Surface energy and mean nearest-neighbour distance across films that contain selenium

The table lists surface energy and mean nearest-neighbour distance for 11 films that contain selenium, calculated with PET-MAD-S 1.6 in UPET 0.3.1.

```
crystal,crystal structure,film,surface energy (J/m²),mean nearest-neighbour distance (Å)
Zn2TeSe(11-20),P3m1,6.2 Å,0.336,2.451
Hg2TeSe(11-20),R3m,11.2 Å,0.177,2.686
Zn5Se4S(100),I-4m2,4.0 Å,0.381,2.336
GeSnTeSe(11-20),R3m,4.2 Å,0.215,2.684
Cd2SeS(11-20),P3m1,6.4 Å,0.392,2.516
Cd4PbSe5(100),Imm2,6.6 Å,0.324,2.654
Zn2SeS(010),Pmc2_1,13.7 Å,0.418,2.351
Cd5Se2S3(010),Cm,6.4 Å,0.451,2.510
MgSe(001),rock salt,5.4 Å,0.374,2.636
Nb2Se3(010),P2_1/m,6.9 Å,0.824,2.492
Ag2Se(001),P2_12_12_1,7.7 Å,0.312,2.549
```

Of the crystals listed, Hg2TeSe(11-20) has the largest mean nearest-neighbour distance (2.686 Å) and Zn5Se4S(100) the smallest mean nearest-neighbour distance (2.336 Å). A higher surface energy generally goes with a smaller mean nearest-neighbour distance in this set. Against this tendency, Cd2SeS(11-20) has a higher surface energy than Zn2TeSe(11-20) (0.392 J/m² against 0.336 J/m²) and still a larger mean nearest-neighbour distance (2.516 Å against 2.451 Å).